Ionisation energy, electron affinity and band gap of films that contain germanium

Ran 8 films that contain germanium in GPAW 26.7.0 with HSE06@PBE. The table lists the resulting ionisation energy, electron affinity and band gap. Relaxation was done separately, with LDA.

```
crystal        crystal structure              film  ionisation energy (eV)  electron affinity (eV)  band gap (eV)
MgGeO3(11-20)                R-3             4.9 Å                   8.161                   3.684            4.5
Ge5Te4S(010)                  Cm             6.1 Å                   4.827                   4.081            0.7
SiGe3(11-20)                 R3m  11.8 Å, H-capped                   4.685                   3.189            1.5
Ge3N4(0001)               P6_3/m             7.7 Å                   6.770                   4.741            2.0
Zn2GeS4(101)               I-42m            14.0 Å                   6.988                   3.307            3.7
Cs2GeCl6(111)              Fm-3m            22.8 Å                   7.491                   4.052            3.4
GeO2(0001)                P3_121             9.4 Å                   9.485                   4.589            4.9
SiGeSnN4(010)             P2_1/m             6.2 Å                   6.685                   4.878            1.8
```

Sorting by ionisation energy roughly sorts by band gap too. A higher ionisation energy mostly goes with a larger band gap. Ge5Te4S(010) is an exception with respect to SiGe3(11-20). Its ionisation energy is higher (4.827 eV against 4.685 eV), but its band gap is smaller (0.7 eV against 1.5 eV).